# Computed Young's modulus, bulk modulus and volume per atom for crystals that contain cadmium

The table lists the Young's modulus, bulk modulus and volume per atom of 10 crystals that contain cadmium, calculated with PET-OMat-S in UPET.

```
crystal             Young's modulus (GPa)  bulk modulus (GPa)  volume per atom (Å³)
CdHgTeS (P2)                         34.1                  28                28.305
CdPb3Te3Se (Pmmm)                    49.7                  41                32.397
Cd10Te3Se5S2 (Pm)                    39.8                  42                30.959
ZnCdW2Se8 (P2)                       50.3                  46                23.122
MgZn2CdSe4 (P-42m)                   56.0                  50                25.930
ZnCdC2S6 (R-3)                       42.2                  51                19.234
Be2Cd3S5 (R3m)                       60.0                  60                21.178
Al4CdAs4S (R3m)                      87.9                  63                23.963
Sr2Cd5Pt5 (P-6m2)                    82.8                  81                21.817
CdCuO2 (P4/mmm)                      86.8                 140                11.871
```

- Across the table, a higher Young's modulus and a higher bulk modulus generally occur together.
- ZnCdW2Se8 runs against this trend: its Young's modulus is higher than that of ZnCdC2S6 (50.3 GPa against 42.2 GPa), yet its bulk modulus is lower (46 GPa against 51 GPa).
- Al4CdAs4S and CdCuO2 nearly match in Young's modulus (87.9 GPa, 86.8 GPa) but not in bulk modulus (63 GPa, 140 GPa).